Crystals of space group R-3 that contain oxygen: lattice parameter c, degree of spin polarisation near the Fermi level and density of states near the Fermi level

The following table contains calculated lattice parameter c, degree of spin polarisation near the Fermi level and density of states near the Fermi level for 17 crystals of space group R-3 that contain oxygen. The calculations used PBEsol as implemented in VASP 6.6.1.

| crystal | c (Å) | degree of spin polarisation (%) | DOS within 0.2 eV of the Fermi level (states/eV per atom) |
|---|---|---|---|
| Y2AlNiO6 | 12.462 | 100.0 | 0.339 |
| NbMnB2O6 | 15.112 | 100.0 | 0.357 |
| BaMoB2O6 | 16.474 | 100.0 | 0.370 |
| TiFeBi2O6 | 13.000 | 99.7 | 0.382 |
| Ba2LaIrO6 | 14.549 | 77.6 | 0.383 |
| AlIn2RuO6 | 12.888 | 95.0 | 0.404 |
| VMnB2O6 | 14.459 | 100.0 | 0.436 |
| AlRuBi2O6 | 12.714 | 86.3 | 0.441 |
| La2AlRuO6 | 13.001 | 84.9 | 0.453 |
| CuSnO3 | 13.889 | 99.6 | 0.540 |
| Ba2SrRuO6 | 14.328 | 89.8 | 0.554 |
| CaY2CrO6 | 13.343 | 100.0 | 0.557 |
| SrSc2FeO6 | 13.584 | 100.0 | 0.557 |
| MgFeO3 | 13.552 | 100.0 | 0.560 |
| CaLa2CrO6 | 13.376 | 100.0 | 0.570 |
| La2CrNiO6 | 13.041 | 100.0 | 0.580 |
| CoSnO3 | 13.886 | 99.3 | 0.753 |

For these crystals, the density of states near the Fermi level and the degree of spin polarisation near the Fermi level appear unrelated. The density of states near the Fermi level is highest for CoSnO3, at 0.753 states/eV per atom, and lowest for Y2AlNiO6, at 0.339 states/eV per atom. For the 3 crystals that contain boron, the density of states near the Fermi level averages 0.388 states/eV per atom. The remaining crystals average 0.505 states/eV per atom. Although their density of states near the Fermi level is almost equal, 0.382 states/eV per atom for TiFeBi2O6 and 0.383 states/eV per atom for Ba2LaIrO6, the two differ clearly in degree of spin polarisation near the Fermi level: 99.7 % against 77.6 %.

It cannot be inferred from these calculations that all of the crystals are obtainable in practice, and some have so far been proposed only theoretically.